The table lists the elastic constant C33 and mean nearest-neighbour distance of 10 crystals that contain selenium. All values were calculated with rVV10 in the unnamed plane-wave code.

\begin{tabular}{lrr}
\hline
crystal & C33 (GPa) & mean nearest-neighbour distance (Å) \\
\hline
Se2C (rutile) & 11 & 1.7128 \\
MgGa2Se4 (R-3m) & 55 & 2.4599 \\
W3MoSe8 (P-6m2) & 56 & 2.5724 \\
WSe2 (R3m) & 51 & 2.5736 \\
Ge4TeSe3 (R-3m) & 25 & 2.6356 \\
WTeSe (P6\_3mc) & 56 & 2.6458 \\
HfSnSe2S2 (P3m1) & 38 & 2.6485 \\
ZrSn3Se8 (P-3m1) & 35 & 2.7657 \\
ZrTeSe (P6\_3mc) & 37 & 2.8083 \\
InSbSe3 (R3m) & 42 & 2.8198 \\
\hline
\end{tabular}

Across these crystals, the mean nearest-neighbour distance and the elastic constant C33 varied without any clear relation to each other. The 3 crystals that contain tungsten averaged 54 GPa in elastic constant C33, while all other crystals averaged 35 GPa. Ge4TeSe3 and WTeSe showed that a similar mean nearest-neighbour distance (2.6356 Å against 2.6458 Å) need not mean a similar elastic constant C33: they had 25 GPa and 56 GPa.